For each of 16 films that contain nickel, the table shows the mean nearest-neighbour distance, surface energy, work function and density of states near the Fermi level. These are calculated values (PBE, SIESTA).

| crystal | crystal structure | film | mean nearest-neighbour distance (Å) | surface energy (J/m²) | work function (eV) | DOS within 0.2 eV of the Fermi level (states/eV per atom) |
|---|---|---|---|---|---|---|
| NiRu(10-10) | R-3m | 4.5 Å | 2.47 | 2.74 | 4.402 | 2.06 |
| NiGe(100) | Pnma | 10.7 Å | 2.39 | 1.84 | 4.435 | 0.46 |
| Ni2SiGe(010) | P2_1/m | 3.4 Å | 2.26 | 1.50 | 4.425 | 0.66 |
| NiCuRu2(11-20) | R-3m | 6.5 Å | 2.50 | 2.53 | 4.243 | 1.42 |
| CoNiSi2Ge2(11-20) | R3m | 3.9 Å | 2.34 | 1.20 | 4.334 | 0.59 |
| AlCo2Ni(100) | I4/mmm | 3.6 Å | 2.39 | 2.42 | 4.186 | 1.07 |
| AlNi(110) | CsCl type | 8.1 Å | 2.46 | 1.71 | 4.564 | 0.51 |
| VNiF(11-20) | R3m | 6.6 Å | 2.13 | 1.44 | 3.571 | 0.97 |
| CoNiSiGe(001) | P2_1 | 4.6 Å | 2.37 | 1.25 | 4.375 | 0.79 |
| NiPdTeSe(11-20) | P3m1 | 5.9 Å | 2.50 | 0.53 | 4.752 | 0.60 |
| NiCu6(100) | C2/m | 8.4 Å | 2.49 | 1.90 | 4.362 | 0.44 |
| NiSnAs2(11-20) | R3m | 8.0 Å | 2.47 | 0.32 | 4.276 | 0.58 |
| Ni2AuSn(110) | Heusler | 6.6 Å | 2.65 | 1.25 | 4.617 | 0.80 |
| NiPtSiGe(010) | P2_1/m | 5.4 Å | 2.34 | 1.49 | 4.571 | 0.57 |
| NiIrSi2(100) | Pmn2_1 | 3.5 Å | 2.26 | 2.00 | 4.401 | 0.70 |
| SrNi2Ge2(100) | I4/mmm | 12.4 Å | 2.52 | 1.18 | 3.533 | 0.68 |

The mean nearest-neighbour distance is largest for Ni2AuSn(110) (2.65 Å) and smallest for VNiF(11-20) (2.13 Å). The mean nearest-neighbour distance does not follow the surface energy in any clear way.